### Calculated density and volume per atom of crystals that contain tin

The density and volume per atom of 15 crystals that contain tin appear in the table that follows. They come from calculations with rev-vdW-DF2, carried out in CP2K 2026.2.

```
crystal        structure  density (g/cm³)  volume per atom (Å³)
ZnSnO3               R3c            6.540                  11.8
MoSn2Se3S3          P3m1            5.337                  23.0
Pd3Sn         Cu3Au type           10.943                  16.6
Si4GeSn2C5          P3m1            4.706                  14.2
Si6SnPb            P-42m            4.188                  24.5
ZrSnS4              P2/m            4.093                  22.9
Cs4Sn4Br5Cl7          Pm            3.947                  34.8
WSnTe4             P-6m2            7.634                  29.5
Pt2SnSb2Te6          R3m            7.936                  28.9
PtSnSe4             C2/m            7.083                  24.6
Sn3As4             I-43d            5.442                  28.6
Sn3As4             Fd-3m            5.420                  28.7
SnPbAs2              R3m            5.603                  35.2
Ca2SnO4             Imma            4.106                  15.2
WSnSe4              P2/m            6.918                  24.7
```

At one end of the range of volumes per atom stands SnPbAs2, with 35.2 Å³. At the other end is ZnSnO3, with 11.8 Å³. In this table there is no clear relation between the volume per atom and the density. The density of a crystal equals its mean atomic mass over its volume per atom. Taking the mass in u and the volume in Å³, we multiply by 1.6605 to express the density in g/cm³. Compare Si6SnPb and PtSnSe4. Their volumes per atom are nearly equal (24.5 Å³ and 24.6 Å³), whereas the density is 4.188 g/cm³ for the one and 7.083 g/cm³ for the other.